Shear modulus and formation energy in crystals that contain indium

This entry collects shear modulus and formation energy for 9 crystals that contain indium. None of the values is measured: I calculated all of them in UPET 0.3.1 with PET-OMAD-S.

```
crystal     structure  shear modulus (GPa)  formation energy (eV/atom)
Lu2Zn3In3        Pmm2                 26.0                     -0.2914
Ga2In5Sb7         R3m                 21.3                     -0.0740
AlGaInAs3        Fdd2                 31.2                     -0.3010
AlGa2In3P6         Cm                 34.9                     -0.3032
GaIn4P5          Imm2                 32.1                     -0.2330
YAl2InN4         P2/m                121.7                     -0.9697
Sc4AlInN6        Cmmm                140.3                     -1.5071
ScAl2InN4          Cm                 65.8                     -1.0913
Y3Sc2InAs6       P3m1                 40.8                     -1.2187
```

No crystal here exceeds the formation energy of Ga2In5Sb7, which is -0.0740 eV/atom, and none falls below that of Sc4AlInN6, which is -1.5071 eV/atom. Where one crystal has a higher shear modulus than another, its formation energy is usually lower.

The tendency does not hold for YAl2InN4 and Y3Sc2InAs6: with 121.7 GPa the shear modulus of YAl2InN4 is higher than the 40.8 GPa of Y3Sc2InAs6, while the formation energy of YAl2InN4, -0.9697 eV/atom, is higher than that of Y3Sc2InAs6, -1.2187 eV/atom. I compared the 3 crystals that contain scandium with the remainder. Their mean formation energy is -1.2724 eV/atom, that of the others -0.3620 eV/atom.